**Calculated volume per atom, density of states near the Fermi level and net spin moment per atom of crystals that contain platinum**

For 10 crystals that contain platinum, the table gives the volume per atom, density of states near the Fermi level and net spin moment per atom. These are calculated values, obtained with r2SCAN in the unnamed plane-wave code.

| crystal | volume per atom (Å³) | DOS within 0.2 eV of the Fermi level (states/eV per atom) | net moment per atom (μB) |
|---|---|---|---|
| FePt (P4/mmm) | 13.90 | 0.6 | 1.8 |
| GdPt3 (Cu3Au type) | 17.47 | 0.6 | 1.8 |
| Fe2Co3Pt3 (Fmmm) | 13.12 | 0.5 | 1.7 |
| MnCoPtGe (F-43m) | 13.73 | 0.2 | 1.5 |
| MnFePt6 (Fm-3m) | 14.82 | 0.7 | 1.2 |
| CoNi4Pd2Pt (P4mm) | 12.44 | 0.8 | 0.8 |
| V2Zn5Pt (C222) | 14.20 | 0.6 | 0.5 |
| LaTiPt2 (Heusler) | 20.52 | 1.0 | 0.4 |
| MgTiPt2 (P4/mmm) | 15.46 | 0.4 | 0.1 |
| CoPtH6 (R-3) | 7.13 | 0.1 | 0.1 |

For the 3 entries that contain iron, the net spin moment per atom averages 1.6 μB. For all other entries the average is 0.7 μB. The net spin moment per atom does not appear to depend in any clear way on the density of states near the Fermi level for these crystals.